The table lists the band gaps of 17 crystals that contain titanium, calculated with HSE06 in the unnamed code. A relaxation with PBEsol provides the crystal structures used here. We obtain the mean atomic mass from the formula, not from the calculations.

| crystal | structure | mean atomic mass (u) | band gap (eV) |
|---|---|---|---|
| ZrHfTi2Se8 | Pmm2 | 83.10 | 0.00 |
| TiRu3O8 | P2/m | 39.92 | 0.00 |
| Hf3TiO8 | I-42m | 59.28 | 5.11 |
| BaTi2PbO6 | Fm-3m | 53.63 | 3.09 |
| BaHfTi2O6 | P4/mmm | 50.75 | 0.00 |
| SrTi2GeO6 | P4/mmm | 35.20 | 3.45 |
| TiSnPb2O6 | Fm-3m | 67.70 | 4.23 |
| TiIn2Co5N2 | I4/mmm | 60.02 | 0.00 |
| Ca2Ti2MnO8 | C2/m | 27.60 | 4.09 |
| BaTiS4 | C2/c | 52.24 | 2.20 |
| TiSi3O8 | R3m | 21.68 | 6.08 |
| La3Ti2AlO9 | P4/mmm | 45.56 | 0.00 |
| ZrTi5CrN7 | I4mm | 34.33 | 0.00 |
| HfTiV2O8 | Cm | 38.02 | 2.77 |
| La2Ti2O7 | Fd-3m | 44.14 | 4.46 |
| Cs4TiGeCl12 | R-3m | 59.86 | 3.67 |
| TiVFeO5 | Amm2 | 29.33 | 1.81 |

Sorting by the band gap leaves the mean atomic mass without any clear pattern.